**Longitudinal speed of sound, Debye temperature, Young's modulus and mean nearest-neighbour distance of crystals of space group C2/m from calculation**

Here we gather the calculated longitudinal speed of sound, Debye temperature, Young's modulus and mean nearest-neighbour distance of 11 crystals of space group C2/m. Every value was obtained with MACE-MPA-0 using MACE.

```
crystal	longitudinal speed of sound (km/s)	elastic Debye temperature (K)	Young's modulus (GPa)	mean nearest-neighbour distance (Å)
Ti4AlN5	9.432	860.18	382.58	2.06
ZrSi3Ge2N8	8.862	788.55	337.59	1.87
LaLuSc2Al4O12	7.348	590.58	211.30	1.93
LaY5Nb2O14	6.440	494.67	177.74	2.12
ScGaCu2O4	6.258	445.58	130.95	1.91
Co3Pd2Si10	6.776	429.03	137.11	2.32
Ni12Pd2Pt	5.628	426.59	231.39	2.49
ThZr2O6	5.766	409.56	150.40	2.09
Al7Ni	6.211	383.68	74.05	2.68
Sr2LaTaP4	4.697	304.22	94.00	2.75
TlAg3Se2	2.371	122.81	23.88	2.77
```

On the whole, the mean nearest-neighbour distance and the Debye temperature move in opposite directions: where the mean nearest-neighbour distance is larger, the Debye temperature is mostly lower, with some exceptions. Ti4AlN5 and ScGaCu2O4 run against this tendency. Ti4AlN5 has the larger mean nearest-neighbour distance (2.06 Å against 1.91 Å), while its Debye temperature of 860.18 K is higher than the 445.58 K of ScGaCu2O4.

Whether all of these crystals can be made is not something calculations of this kind can show, and a number of them exist only on paper.